For each of 8 crystals with the wurtzite structure the table gives estimated Vickers hardness, band gap and transverse speed of sound from LDA calculations run in VASP 6.6.1.

| crystal | estimated Vickers hardness (GPa) | band gap (eV) | transverse speed of sound (km/s) |
|---|---|---|---|
| BN | 61 | 4.9 | 10.6 |
| SiC | 29 | 2.1 | 7.6 |
| BP | 25 | 0.8 | 7.4 |
| AlN | 19 | 4.4 | 6.1 |
| GaN | 17 | 2.1 | 4.3 |
| SiGe | 9 | 0.3 | 3.8 |
| InN | 8 | 0.0 | 2.8 |
| GeSn | 5 | 0.0 | 2.4 |

The series BN 4.9 eV, AlN 4.4 eV, GaN 2.1 eV, InN 0.0 eV shows the band gap decreasing steadily as the changing element moves down its group. In this table, a higher estimated Vickers hardness usually comes with a larger band gap. Not every pair fits. Although the estimated Vickers hardness of SiC is higher than that of AlN (29 GPa, 19 GPa), its band gap, 2.1 eV, is smaller than the 4.4 eV of AlN.